Crystals of two elements: formation energy, density and minimum direct gap

The rows hold 7 crystals of two elements. Their formation energy, density and minimum direct gap are calculated values, obtained with r2SCAN+D3(BJ) in the unnamed plane-wave code. Unlike the other values, mean atomic mass is taken directly from the formula.

```
crystal          mean atomic mass (u)  formation energy (eV/atom)  density (g/cm³)  minimum direct gap (eV)
CO2 (Pbcn)                         15                       -1.39            1.707                     7.34
V2O5 (Pmmn)                        26                       -2.45            3.469                     2.40
Sc2O3 (C2/m)                       28                       -3.83            3.846                     4.51
Nb2O5 (Pmmn)                       38                       -2.87            4.525                     3.42
ZrO2 (P4_2/nmc)                    41                       -3.76            6.095                     4.72
Al2Se5 (C2/m)                      64                       -0.67            4.275                     1.77
InSe (P6_3/mmc)                    97                       -0.67            5.422                     0.87
```

The density of ZrO2 is the highest here, at 6.095 g/cm³. That of CO2 is the lowest, at 1.707 g/cm³. Sort the rows by mean atomic mass, and the density mostly rises along with it. Exceptions exist. Take Al2Se5: its mean atomic mass, 64 u, is higher than that of Nb2O5, 38 u. Yet its density, 4.275 g/cm³, is lower than that of Nb2O5, 4.525 g/cm³. Al2Se5 has heavier atoms than Nb2O5 and is still less dense. The larger volume per atom of Al2Se5 accounts for this: 24.9 Å³ against 13.9 Å³.